This table gives minimum direct gaps for 12 crystals that contain carbon. The values are not measured. They were calculated with HISS, using the unnamed plane-wave code. The crystal structures were relaxed beforehand with a different method, r2SCAN+D3(BJ). Unlike the other columns, the mean atomic mass is fixed by the formula and needs no calculation.

| crystal | structure | minimum direct gap (eV) | mean atomic mass (u) |
|---|---|---|---|
| TeH2C6S2I2 | P-1 | 1.7 | 40.0 |
| H3C8NOF2 | P2_1/c | 1.9 | 11.1 |
| H5C9SClO | P-1 | 2.3 | 11.6 |
| H2C7S6 | P-1 | 2.4 | 18.6 |
| PtH12C12N2Cl4 | P-1 | 2.5 | 16.8 |
| H25C23NO4 | P-1 | 2.8 | 7.2 |
| PdH12C12N2Cl4 | P-1 | 2.9 | 14.0 |
| NiH12C12N2Cl4 | P-1 | 3.0 | 12.4 |
| HC2 | P2_1/c | 3.3 | 8.3 |
| H3SeC4 | P2_1/c | 3.5 | 16.3 |
| H4C4NO | C2/c | 4.0 | 8.2 |
| SeC2S2N2 | Pnma | 4.0 | 27.9 |

The series NiH12C12N2Cl4 3.0 eV, PdH12C12N2Cl4 2.9 eV, PtH12C12N2Cl4 2.5 eV differs in one element only, which moves down a group of the periodic table. Along the series the minimum direct gap decreases at every step. In this table, the mean atomic mass and the minimum direct gap show no clear relation.